Crystals that contain lutetium: calculated Debye temperature, elastic constant C13, mean nearest-neighbour distance and heat capacity at 300 K

Calculations with PBEsol, carried out in VASP, provide the Debye temperature, elastic constant C13, mean nearest-neighbour distance and heat capacity at 300 K of the 12 crystals that contain lutetium listed below.

| crystal | elastic Debye temperature (K) | C13 (GPa) | mean nearest-neighbour distance (Å) | isobaric heat capacity at 300 K (J/(K·mol of atoms)) |
|---|---|---|---|---|
| LuBO3 (R-3c) | 460.0 | 111.2 | 1.55 | 16.5 |
| LuPO4 (I4_1/amd) | 490.6 | 104.2 | 1.67 | 16.8 |
| LuVO4 (I4_1/amd) | 421.8 | 92.7 | 1.79 | 18.7 |
| LuAsO4 (I4_1/amd) | 436.8 | 100.5 | 1.79 | 18.7 |
| LuBS3 (R-3c) | 303.2 | 54.9 | 1.98 | 20.5 |
| LuCo3B2 (P6/mmm) | 563.2 | 175.5 | 2.18 | 21.1 |
| LuYCo6B4 (P6/mmm) | 592.4 | 170.5 | 2.18 | 21.1 |
| LuOF (R-3m) | 390.7 | 111.0 | 2.23 | 21.2 |
| LuCuS2 (P3m1) | 301.8 | 54.2 | 2.36 | 23.4 |
| LuNi2Si2 (I4/mmm) | 409.9 | 122.2 | 2.41 | 22.8 |
| LuCu2Si2 (I4/mmm) | 412.7 | 97.5 | 2.45 | 22.9 |
| KLuS2 (R-3m) | 296.3 | 26.4 | 2.80 | 23.8 |

The data indicate that elastic constant C13 and Debye temperature tend to increase together. A higher elastic constant C13 is mostly accompanied by a higher Debye temperature. One exception is LuOF, compared with LuVO4. Although the elastic constant C13 of LuOF is higher (111.0 GPa against 92.7 GPa), its Debye temperature (390.7 K) is lower than that of LuVO4 (421.8 K). A mean Debye temperature of 300.4 K is obtained for the 3 crystals that contain sulfur, against 464.2 K for all others. At 592.4 K, the Debye temperature of LuYCo6B4 is the highest in this set. That of KLuS2, at 296.3 K, is the lowest.